## Worked example: minimum direct gap and ionisation energy for films that contain oxygen

Each row of the table is one of 10 films that contain oxygen. The columns give minimum direct gap and ionisation energy, calculated with PBEsol+U and the program VASP 6.6.1. The geometries used here come from an earlier relaxation with PBEsol.

| crystal | crystal structure | film | minimum direct gap (eV) | ionisation energy (eV) |
|---|---|---|---|---|
| Cd2SnO4(010) | – | 10 Å, Cd at the surface | 0.70 | 5.967 |
| ZnCdSnO4(010) | – | 10 Å, Zn at the surface | 1.11 | 6.785 |
| MgZnO2(11-20) | R-3m | 9.0 Å | 1.36 | 4.980 |
| MgCdSnO4(010) | – | 10 Å, Mg at the surface | 1.36 | 6.522 |
| NiO(101) | P4_2/mmc | 9.7 Å | 1.55 | 6.136 |
| NbCoO4(100) | C2/m | 5.8 Å | 1.86 | 8.179 |
| TiO2(001) | I4_1/amd | 19.1 Å | 2.06 | 6.137 |
| CdGeSnO4(010) | – | 10 Å, Ge at the surface | 2.18 | 6.036 |
| Li2TiO3(010) | Immm | 3.9 Å | 3.87 | 6.032 |
| HfTiO4(010) | P2_1/m | 5.8 Å | 4.43 | 7.590 |

For NbCoO4(100) the ionisation energy is 8.179 eV, the highest value in the table. For MgZnO2(11-20) it is 4.980 eV, the lowest value. Now we compare the minimum direct gap with the ionisation energy. In this table, no clear relation between them can be seen.